The 8 crystals that contain gold in the table below were calculated with PBE in SIESTA 5.4.2, and for each we give the minimum optical phonon frequency, density of states near the Fermi level and maximum zone-centre phonon frequency without LO shift.

| crystal | structure | min. optical phonon at Γ (cm⁻¹) | DOS within 0.2 eV of the Fermi level (states/eV per atom) | max. phonon at Γ, no LO shift (cm⁻¹) |
|---|---|---|---|---|
| BaAu2S2 | I4/mmm | -104 | 0.037 | 221.0 |
| Li3AuBr4 | I4/mmm | 28 | 0.066 | 257.4 |
| LiAuSi2B2 | P-3m1 | -96 | 0.159 | 777.8 |
| NaAu2 | cubic Laves | 54 | 0.242 | 218.1 |
| In3Cu2Au2Sn | Pmm2 | 32 | 0.326 | 169.4 |
| Mg2ZnAu3 | R-3m | -53 | 0.344 | 281.4 |
| InAu2Pd | Pmmm | 78 | 0.462 | 161.1 |
| Ni2AuSn | Heusler | 118 | 0.589 | 181.2 |

At the top end of the density of states near the Fermi level values sits Ni2AuSn with 0.589 states/eV per atom. At the bottom end is BaAu2S2 with 0.037 states/eV per atom. As a rule, though not a strict one, the density of states near the Fermi level increases along with the minimum optical phonon frequency. Compare NaAu2 and Mg2ZnAu3. NaAu2 has the higher minimum optical phonon frequency, 54 cm⁻¹ against -53 cm⁻¹, yet the density of states near the Fermi level of NaAu2, at 0.242 states/eV per atom, is lower than the 0.344 states/eV per atom of Mg2ZnAu3.

Where the table shows a negative phonon frequency, that frequency is in fact imaginary, and the structure is not stable in the form computed here.